We calculate the minimum direct gaps of 8 crystals of four elements with rev-vdW-DF2 in CP2K 2026.2 and collect the values in the table below. All structures were relaxed with PBE+D3(BJ) before these calculations. We obtain the mean atomic mass from the formula, not from the calculations.

| crystal | structure | mean atomic mass (u) | minimum direct gap (eV) |
|---|---|---|---|
| ZrPtP2Cl2 | Pm | 70 | 0.2 |
| ScVAs2Br2 | Pm | 68 | 0.7 |
| AgBiPCl | Pmn2_1 | 96 | 0.7 |
| HfTiN2Cl2 | Pmm2 | 54 | 1.0 |
| ZnCdSn2O4 | P4mm | 60 | 1.4 |
| Sc2AlB3N6 | P-6 | 19 | 1.7 |
| CaZnSn2O4 | P4mm | 51 | 1.8 |
| AlGa2B3N6 | P-6 | 24 | 2.6 |

AlGa2B3N6 has the largest minimum direct gap in the table, 2.6 eV, and ZrPtP2Cl2 the smallest, 0.2 eV. The minimum direct gap and the mean atomic mass largely move in opposite directions. AgBiPCl breaks the pattern relative to ZrPtP2Cl2. Its minimum direct gap is larger (0.7 eV against 0.2 eV), and still its mean atomic mass is higher (96 u against 70 u). Averaged over the 3 crystals that contain chlorine, the minimum direct gap is 0.6 eV. The remaining crystals average 1.6 eV.